The table lists the maximum atomic spin moment and volume per atom of 13 crystals of four elements, calculated with PBE in VASP.

| crystal | structure | max. spin moment of an atom (μB) | volume per atom (Å³) |
|---|---|---|---|
| Fe4CoB2P | I4/mcm | 1.6 | 9.37 |
| GaNi5Hg2C2 | P4/mbm | 0.0 | 12.26 |
| TiFeCoNi | P4mm | 2.1 | 12.28 |
| Mn4AlGaP4 | C2/m | 0.6 | 13.16 |
| Sc2MnIr5B2 | P4/mbm | 3.4 | 13.59 |
| NaZr2CoF11 | C2/m | 2.7 | 14.69 |
| NiBiSO2 | P4mm | 0.3 | 15.49 |
| ZrHfNiSi4 | Cmcm | 0.0 | 15.73 |
| K2CrAgF6 | Fm-3m | 2.8 | 16.23 |
| Mn2GaAg4Si | R-3m | 3.9 | 16.43 |
| RbCaNi4As4 | P4/mmm | 0.0 | 19.26 |
| Mn2NiAuBi2 | R3m | 4.1 | 21.43 |
| Ca2ZnNi2Pb6 | Cmcm | 0.0 | 26.46 |

GaNi5Hg2C2 and TiFeCoNi share almost the same volume per atom (12.26 Å³, 12.28 Å³) and still differ clearly in maximum atomic spin moment (0.0 μB, 2.1 μB). We see no clear trend linking the volume per atom to the maximum atomic spin moment in these data.